# Computed values of volume per atom and band gap for crystals of space group I-42m

For 11 crystals of space group I-42m, the table gives the volume per atom and band gap as calculated with PBEsol in VASP.

```
crystal	volume per atom (Å³)	band gap (eV)
TiCu4S4	16.708	1.412
ScAl2BiO6	10.019	2.644
Mg2SiSnN4	12.091	1.300
Ag2HgSnSe4	27.396	0.000
Au3PTe4	29.021	0.000
Zr3HfS8	20.075	0.823
Zn3BeO4	10.347	1.550
Zr3HfO8	11.021	4.090
Zr3HfSe8	23.348	0.457
Mg2ScCuS4	21.436	1.964
ScAl2InN4	12.503	2.570
```

In most cases, where the volume per atom is larger, the band gap is smaller. The tendency does not hold for Mg2ScCuS4 and Mg2SiSnN4. Although Mg2ScCuS4 has a larger volume per atom (21.436 Å³, compared with 12.091 Å³), its band gap is larger: 1.964 eV against 1.300 eV. For Zr3HfO8 11.021 Å³, Zr3HfS8 20.075 Å³, Zr3HfSe8 23.348 Å³, the volume per atom increases each time the changing element is replaced by the one below it in the group. No crystal here exceeds Au3PTe4 in volume per atom, and none falls below ScAl2BiO6. The mean volume per atom is 10.462 Å³ for the 3 crystals that contain oxygen and 20.322 Å³ for the others.